In the table below are the volume per atom, Fermi velocity and band gap of 12 crystals that contain zinc. These values were not taken from elsewhere but calculated by us with r2SCAN in GPAW 26.7.0. We list the mean atomic mass only for reference, since it follows from the chemical formula and not from the calculations.

```
crystal,structure,mean atomic mass (u),volume per atom (Å³),mean Fermi velocity (×10⁵ m/s),band gap (eV)
ZnAuAs,half-Heusler,112,19.50,7.9,0.00
ZnPbTeS,P4/mmm,108,25.57,5.8,0.00
Zn2AuGe,F-43m,100,16.77,10.0,0.00
ZnGeTe2,P4/mmm,98,24.74,6.3,0.00
ZnRh,CsCl type,84,13.49,5.9,0.00
Zn2SbBr,R-3m,83,23.51,8.2,0.00
Zn2AsBr,R-3m,71,20.48,7.0,0.00
ScZn2Ru,Heusler,69,15.17,3.7,0.00
ZnGa2,fluorite,68,17.96,13.4,0.00
ZnCu,Fd-3m,64,12.57,13.5,0.00
ZnCo,CsCl type,62,11.74,2.6,0.00
ZnNi,P4/mmm,62,11.60,7.4,0.00
```

The table suggests that a higher mean atomic mass goes, more often than not, with a larger volume per atom. This tendency does not hold everywhere. ZnAuAs has a higher mean atomic mass than ZnGeTe2 (112 u against 98 u), yet its volume per atom of 19.50 Å³ is smaller than the 24.74 Å³ of ZnGeTe2. Among these crystals, ZnPbTeS has the largest volume per atom, at 25.57 Å³, while ZnNi has the smallest, at 11.60 Å³. The volume per atom of ZnRh and of Zn2SbBr differs clearly (13.49 Å³ and 23.51 Å³) even though their mean atomic mass is nearly identical (84 u and 83 u).